## Comparing distance to the site's neighbours and substitution energy among point defects in crystals that contain sulfur

The table below lists the calculated distance to the site's neighbours and substitution energy of 13 point defects in crystals that contain sulfur, obtained with PBE+D3(BJ) in GPAW.

| crystal | crystal structure | defect | mean distance to neighbours (Å) | substitution energy (eV) |
|---|---|---|---|---|
| Mo2SeS3 | P3m1 | P-doped, cell of 24 atoms | 2.41 | 1.63 |
| WMoSe2S2 | P-6m2 | V-doped, cell of 24 atoms | 2.47 | -0.16 |
| ZrMoS4 | R3m | Hf-doped, cell of 24 atoms | 2.51 | 0.00 |
| MoS2 | P6_3/mmc | As-doped, +1.5% biaxial strain in the (0001) plane, cell of 24 atoms | 2.53 | 1.88 |
| Nb4Se5S3 | P3m1 | Cl-doped, cell of 36 atoms | 2.54 | -0.87 |
| WS2 | P6_3/mmc | As-doped, +3% biaxial strain in the (0001) plane, cell of 24 atoms | 2.55 | 1.97 |
| Ga4SeS3 | P3m1 | Cl-doped, cell of 32 atoms | 2.59 | 0.54 |
| HfS2 | CdI2 type | Sb-doped, +3% biaxial strain in the (0001) plane, cell of 27 atoms | 2.63 | 4.47 |
| SnS2 | CdI2 type | Bi-doped, −2.4% biaxial strain in the (0001) plane, cell of 27 atoms | 2.68 | 1.54 |
| WMoTeS3 | P-6m2 | Sb-doped, cell of 36 atoms | 2.73 | 2.45 |
| NbWSe2S2 | P3m1 | Bi-doped, cell of 24 atoms | 2.73 | 4.64 |
| W2Mo2SeS7 | P3m1 | Sb-doped, cell of 48 atoms | 2.76 | 2.82 |
| Zr2SeS3 | P3m1 | Sb-doped, cell of 24 atoms | 2.92 | 2.99 |

- Among these crystals, Sb-doped Zr2SeS3 has the largest distance to the site's neighbours at 2.92 Å, while P-doped Mo2SeS3 has the smallest at 2.41 Å.
- There is a general trend for the substitution energy to be higher where the distance to the site's neighbours is larger.
- Not every crystal follows this pattern. Compare Cl-doped Nb4Se5S3 and P-doped Mo2SeS3, whose distance to the site's neighbours values are 2.54 Å and 2.41 Å, respectively. Although the distance to the site's neighbours of Cl-doped Nb4Se5S3 is larger, its substitution energy (-0.87 eV) is lower than that of P-doped Mo2SeS3 (1.63 eV).
- Compare As-doped MoS2 (distance to the site's neighbours 2.53 Å, substitution energy 1.88 eV) with Cl-doped Nb4Se5S3 (distance to the site's neighbours 2.54 Å, substitution energy -0.87 eV): nearly equal in distance to the site's neighbours, yet clearly apart in substitution energy.

Here the defects carry no charge, and their energies assume that atoms are exchanged with the pure elements.